**Crystals that contain platinum: density and mean nearest-neighbour distance**

Below are density and mean nearest-neighbour distance of 11 crystals that contain platinum, all computed with PBE in VASP 6.6.1.

| crystal | density (g/cm³) | mean nearest-neighbour distance (Å) |
|---|---|---|
| PtH (rock salt) | 17.61 | 2.10 |
| Co2PtSi6 (Immm) | 6.38 | 2.35 |
| Al2Ni5Pt (R-3m) | 9.29 | 2.44 |
| AlCuPt (Fmmm) | 9.83 | 2.49 |
| GaCuPt (half-Heusler) | 11.20 | 2.51 |
| HfPtSi (Pnma) | 13.70 | 2.57 |
| FeNiPdPt (Pmm2) | 12.66 | 2.64 |
| LaFePtGe2 (I-4m2) | 9.32 | 2.66 |
| Nb2CuPt (P4/mmm) | 11.40 | 2.71 |
| Li2InPt (F-43m) | 8.28 | 2.76 |
| AuPd2Pt12 (C2/m) | 19.41 | 2.80 |

Here mean nearest-neighbour distance says little about density. Mean nearest-neighbour distance ranges from 2.10 Å for PtH to 2.80 Å for AuPd2Pt12. As a rule, PBE slightly overestimates volumes and so slightly underestimates densities.